The table that follows reports the mean nearest-neighbour distance and work function of 19 sheets that contain selenium, each calculated with PBEsol in VASP 6.6.1.

```
crystal,mean nearest-neighbour distance (Å),work function (eV)
Fe2SeS,2.18,4.591
FeSe,2.28,4.365
TiSeS,2.44,5.429
Nb2SeS3,2.48,6.058
W2SnTe2Se2S2,2.52,4.820
Hf2TaSe4S2,2.56,5.054
ZrTi3TeSe7,2.56,5.271
HfTiSe4,2.57,5.309
LiSe4Br,2.60,5.550
TaMoTe2Se2,2.60,5.000
Hf3NbSe8,2.62,5.115
ZrHf2TiTeSe7,2.62,5.160
ZrTiTe2Se2,2.64,5.047
Zr2TeSe2S,2.64,5.134
ZrHf2Se6,2.65,5.183
Zr2Hf2Te3Se3S2,2.66,5.102
ZrHf3Sn4Se16,2.67,5.869
GaBiTeSe2,2.69,5.494
ZrTeSe,2.74,4.966
```

Within this table, the work function and the mean nearest-neighbour distance show no clear relation to each other. The values of the work function span from 4.365 eV, found for FeSe, to 6.058 eV, found for Nb2SeS3.